Calculated outward shift of the neighbours, maximum shift of a host atom and defect formation energy of tin vacancies

We ran PET-OMat-S calculations in UPET on 6 tin vacancies and collected their outward shift of the neighbours, maximum shift of a host atom and defect formation energy in the table below.

```
crystal  crystal structure                                      defect  mean outward shift of neighbours (Å)  max. shift of a host atom (Å)  defect formation energy (eV)
Si2Sn                 P3m1  Sn vacancy (site 1 of 4), cell of 35 atoms                                -0.715                            0.8                         2.501
Si6GeSn                R3m                Sn vacancy, cell of 31 atoms                                -0.421                            0.6                         2.917
ZrSn2S6                  –         Sn vacancy, sheet, cell of 26 atoms                                -0.359                            2.1                         2.941
SiSnC2                P3m1  Sn vacancy (site 2 of 3), cell of 35 atoms                                -0.040                            0.1                         5.568
ZnSnN2                 R3m                Sn vacancy, cell of 27 atoms                                 0.208                            0.3                         5.381
SnGeSiC                R3m                Sn vacancy, cell of 27 atoms                                 0.365                            0.4                         3.604
```

No crystal in the table has a maximum shift of a host atom above that of the Sn vacancy in ZrSn2S6 (2.1 Å) or below that of the Sn vacancy in SiSnC2 (0.1 Å). The maximum shift of a host atom and the defect formation energy mostly move in opposite directions here, with a few crystals out of step. For the Sn vacancy in ZrSn2S6 and the Sn vacancy in Si2Sn the rule breaks down. The maximum shift of a host atom is 2.1 Å for the Sn vacancy in ZrSn2S6 and 0.8 Å for the Sn vacancy in Si2Sn, while the defect formation energy is 2.941 eV for the Sn vacancy in ZrSn2S6 and 2.501 eV for the Sn vacancy in Si2Sn, so the defect formation energy of the Sn vacancy in ZrSn2S6 is higher.